# Results for films that contain nickel: work function and density of states near the Fermi level

This memo collects calculated work function and density of states near the Fermi level for 7 films that contain nickel. The calculations were run with PBE in CP2K.

```
crystal           crystal structure                     film  work function (eV)  DOS within 0.2 eV of the Fermi level (states/eV per atom)
Ti2Al3Ni5(110)                    –  10 Å, Ti at the surface               4.167                                                      0.604
HfTiNi2Si4(100)                   –   8 Å, Hf at the surface               4.205                                                      0.394
NiSi2(111)                        –   9 Å, Si at the surface               4.421                                                      0.372
NiSi(001)                      Pnma                   11.0 Å               4.452                                                      0.394
NiRh3Si4(010)                     –   9 Å, Ni at the surface               4.578                                                      0.330
Ni3IrSi2Ge2(100)               I4mm                    9.3 Å               4.713                                                      0.414
NiPtSi2(010)                 Pmc2_1                   17.6 Å               4.822                                                      0.441
```

There is no clear connection between the work function and the density of states near the Fermi level of these crystals. Of the crystals in the table, NiPtSi2(010) has the largest work function, at 4.822 eV, and Ti2Al3Ni5(110) has the smallest, at 4.167 eV.